I calculated the density of states near the Fermi level and outward shift of the neighbours of 20 point defects in crystals that contain cadmium with PBEsol in VASP 6.6.1, and the results are in the table below.

| crystal | crystal structure | defect | DOS within 0.4 eV of the Fermi level (states/eV per atom) | mean outward shift of neighbours (Å) |
|---|---|---|---|---|
| CdSnAsP | R3m | Cd vacancy, cell of 27 atoms | 0.29 | -0.5 |
| Na2CdPb | F-43m | Cd vacancy, cell of 31 atoms | 0.25 | -0.2 |
| CdAuSn2 | P-3m1 | Au-on-Sn antisite, cell of 36 atoms | 0.37 | -0.2 |
| SrCd2Sb2 | P-3m1 | Sb vacancy, cell of 29 atoms | 0.13 | -0.2 |
| Zr5CdPb3 | P6_3/mcm | Cd vacancy, cell of 35 atoms | 0.78 | -0.1 |
| Li2CdGe2Sn | R3m | Ge-on-Sn antisite, cell of 24 atoms | 0.20 | -0.1 |
| CdPt3 | Cu3Au type | Cd vacancy, cell of 31 atoms | 0.82 | -0.1 |
| CdNi3O4 | Pm-3m | Cd vacancy, cell of 31 atoms | 0.94 | -0.1 |
| CdPbTe2 | R-3m | Te-on-Pb antisite, cell of 28 atoms | 0.28 | 0.0 |
| ScCd3 | P6_3/mmc | Cd vacancy, cell of 23 atoms | 0.64 | 0.0 |
| CdSnSb2 | R3m | Cd-on-Sb antisite (next to 3 Cd and 1 Sn), cell of 28 atoms | 0.23 | 0.0 |
| CdSnB4 | Pmmm | Sn-on-Cd antisite, cell of 24 atoms | 0.27 | 0.0 |
| CaCd3 | Cu3Au type | Cd vacancy, cell of 31 atoms | 0.51 | 0.0 |
| Li3Cd | Fm-3m | Li-on-Cd antisite, cell of 32 atoms | 0.44 | 0.0 |
| NaScCdHg | P4mm | Na-on-Cd antisite, cell of 32 atoms | 0.70 | 0.1 |
| Li2CdAu | Heusler | Cd-on-Au antisite, cell of 32 atoms | 0.29 | 0.1 |
| Cd3Se2S | P-3m1 | S vacancy, cell of 23 atoms | 0.14 | 0.1 |
| CdPd5As | P4/mmm | Cd-on-As antisite, cell of 28 atoms | 0.50 | 0.1 |
| LiCdPtSn | F-43m | Sn-on-Pt antisite, cell of 32 atoms | 0.26 | 0.1 |
| Cd2AsBr | P3m1 | Br vacancy, cell of 35 atoms | 0.16 | 0.2 |

The density of states near the Fermi level ranges from 0.13 states/eV per atom for the Sb vacancy in SrCd2Sb2 to 0.94 states/eV per atom for the Cd vacancy in CdNi3O4. The density of states near the Fermi level does not follow the outward shift of the neighbours in any obvious pattern here.